The workflow computed density of states near the Fermi level and work function for 12 sheets that contain niobium. It used LDA as the method and VASP 6.6.1 as the program. The results are collected in the following table. The calculations start from structures that had already been relaxed with PBE+D3(BJ).

| crystal | form | DOS within 0.2 eV of the Fermi level (states/eV per atom) | work function (eV) |
|---|---|---|---|
| TaNbO4 | 2 layers | 0.518 | 7.300 |
| NbS2 | 4 layers | 0.858 | 6.347 |
| NbMo2S6 | 2 layers | 0.436 | 6.281 |
| NbWS4 | single layer | 0.470 | 6.133 |
| NbWMoS6 | 2 layers | 0.389 | 6.113 |
| YNbSe4 | single layer | 0.159 | 5.930 |
| NbSe2 | turned 180°, Se over a hollow | 0.866 | 5.838 |
| NbMoSe4 | 3 layers | 0.613 | 5.819 |
| NbWSe3S | 2 layers | 0.643 | 5.799 |
| NbWSe4 | 3 layers | 0.520 | 5.715 |
| HfNbS4 | 2 layers | 0.409 | 5.633 |
| NbWTe4 | 4 layers | 0.393 | 5.044 |

In this table, the work function and the density of states near the Fermi level show no clear relation. For NbS2 the work function is 6.347 eV, and for NbMo2S6 it is 6.281 eV. These are close. The density of states near the Fermi level is 0.858 states/eV per atom and 0.436 states/eV per atom, which is a clear difference. The work function ranges from 5.044 eV for NbWTe4 to 7.300 eV for TaNbO4.